Here are 11 niobium vacancies in crystals that contain carbon. The defect formation energy and density of states near the Fermi level in each row come from PBE calculations run in the unnamed plane-wave code.

```
crystal,crystal structure,defect,defect formation energy (eV),DOS within 0.4 eV of the Fermi level (states/eV per atom)
NbC,NiAs type,"Nb vacancy, cell of 35 atoms",4.929,0.5
Nb2AlC,P6_3/mmc,"Nb vacancy, cell of 31 atoms",3.978,0.4
Ta3Nb2C5,R-3m,"Nb vacancy, cell of 39 atoms",4.288,0.3
TaNb2VC3,R3m,"Nb vacancy (3-fold site), cell of 27 atoms",3.890,0.5
ScNbC2,R-3m,"Nb vacancy, −0.5% biaxial strain in the (0001) plane, cell of 27 atoms",9.058,0.4
Nb5C2N3,Cm,"Nb vacancy (site 5 of 5), cell of 29 atoms",3.825,0.4
Nb3CN2,P-6m2,"Nb vacancy (next to 3 C and 3 N), cell of 23 atoms",4.055,0.3
Nb2CN,Pmm2,"Nb vacancy (next to 4 C and 2 N), cell of 31 atoms",4.303,0.5
HfNbCN,R3m,"Nb vacancy, cell of 27 atoms",3.155,0.3
Hf3NbC4,R-3m,"Nb vacancy, cell of 31 atoms",7.205,0.3
HfTa2Nb2C5,R3m,"Nb vacancy (site 2 of 2), cell of 29 atoms",4.654,0.3
```

The defect formation energy ranges from 3.155 eV for the Nb vacancy in HfNbCN up to 9.058 eV for the Nb vacancy in ScNbC2. Between the density of states near the Fermi level and the defect formation energy there is no clear pattern here. Averaged over the 4 crystals that contain nitrogen, the defect formation energy is 3.834 eV. Over the remaining ones it is 5.429 eV. The energies are for neutral defects, and the reference for added or removed atoms is the pure elements.